For 17 crystals of four elements, density, band gap and mean nearest-neighbour distance were computed. The method was revPBE+D3(BJ), and the program was VASP 6.6.1. The table shows the results.

```
crystal	density (g/cm³)	band gap (eV)	mean nearest-neighbour distance (Å)
CaGaGeH (P3m1)	4.529	0.40	2.0778
SrGaGeH (P3m1)	5.146	0.51	2.1163
BaAlSiH (P3m1)	3.983	0.74	2.1288
Al2Ga3InP6 (P3m1)	3.765	1.10	2.3570
AlGaAsP (R3m)	3.978	1.40	2.3700
AlGa2InS6 (R3)	4.260	1.27	2.3868
AlInAsP (R3m)	4.327	1.43	2.4152
AlInAsP (Pmm2)	4.345	1.19	2.4350
ZnHgTeS (R3m)	6.640	0.00	2.4516
Al2Ga3InAs6 (P3m1)	4.887	0.35	2.4570
AlInBiP (Pmm2)	5.679	0.00	2.5342
MgAgAuSn (F-43m)	10.012	0.00	2.8894
MgZnAgSn (F-43m)	6.978	0.00	2.9021
Sb8Te10SeS (P-1)	6.614	0.00	2.9700
MgCdAgSn (F-43m)	7.293	0.00	2.9950
MgAgHgSn (F-43m)	9.021	0.00	2.9995
MgInAgSn (F-43m)	6.939	0.00	3.0517
```

Crystals with a higher density mostly have a larger mean nearest-neighbour distance as well. CaGaGeH does not follow this. Its density is higher than that of AlGaAsP, 4.529 g/cm³ against 3.978 g/cm³. Yet its mean nearest-neighbour distance is smaller: 2.0778 Å against 2.3700 Å. A further exception follows. SrGaGeH has a higher density than AlGa2InS6 (5.146 g/cm³ against 4.260 g/cm³). Its mean nearest-neighbour distance is smaller (2.1163 Å against 2.3868 Å). MgInAgSn has the largest mean nearest-neighbour distance in the table, 3.0517 Å. The smallest mean nearest-neighbour distance belongs to CaGaGeH, with 2.0778 Å.